Survey of crystals of space group R3m that contain nitrogen with respect to effective electron mass and band gap

Calculations with PBEsol in CP2K 2026.2 were carried out for 7 crystals of space group R3m that contain nitrogen. The table gives the resulting effective electron mass and band gap. The mean atomic mass listed in the table is not a result of the calculations but follows directly from the chemical formula.

| crystal | electron mass (mₑ) | mean atomic mass (u) | band gap (eV) |
|---|---|---|---|
| KNO3 | 2.6 | 20.22 | 3.0 |
| ScAlN2 | 1.8 | 24.99 | 2.9 |
| YScN2 | 0.9 | 40.47 | 2.1 |
| HfGeN2 | 0.5 | 69.78 | 0.4 |
| Y2GaInN4 | 0.3 | 52.30 | 1.0 |
| ZnSiN2 | 0.2 | 30.37 | 0.6 |
| ScInN2 | 0.2 | 46.95 | 1.2 |

The largest band gap in the table belongs to KNO3 (3.0 eV), the smallest to HfGeN2 (0.4 eV). Across the table, the mean atomic mass tends to decrease as the band gap increases, though not in every case. The tendency does not hold for ScInN2 and ZnSiN2: with 1.2 eV the band gap of ScInN2 is larger than the 0.6 eV of ZnSiN2, while the mean atomic mass of ScInN2, 46.95 u, is higher than that of ZnSiN2, 30.37 u.